Crystals that contain magnesium and their minimum direct gap, Debye temperature and shear modulus

We tabulate the minimum direct gap, Debye temperature and shear modulus for 9 crystals that contain magnesium. Every entry was calculated. The method is r2SCAN, and the program is the unnamed code.

```
crystal    structure  minimum direct gap (eV)  elastic Debye temperature (K)  shear modulus (GPa)
MgZnSi2O6         R3                      5.6                            790                110.0
MgZnO2        P4/mmm                      3.7                            688                103.0
MgCdTe2        P-4m2                      2.0                            175                 13.8
Mg3Sb2         P-3m1                      1.8                            245                 19.1
Mg2ZnCdO4       P3m1                      1.5                            401                 36.9
Mg2SnS3         Immm                      1.3                            399                 38.8
MgZn2CdO4       Amm2                      1.2                            334                 28.6
KMgBi         P4/nmm                      1.0                            183                 14.4
MgHgTeSe        P3m1                      0.7                            169                 14.5
```

- Crystals with a larger minimum direct gap mostly have a higher Debye temperature as well. This is a tendency, not a strict rule.
- Compare MgCdTe2 with Mg2SnS3. The minimum direct gap is larger for MgCdTe2, at 2.0 eV against 1.3 eV. The Debye temperature of MgCdTe2, 175 K, is nevertheless lower than that of Mg2SnS3, 399 K.
- The minimum direct gap ranges from 0.7 eV to 5.6 eV. The low end is MgHgTeSe. The high end is MgZnSi2O6.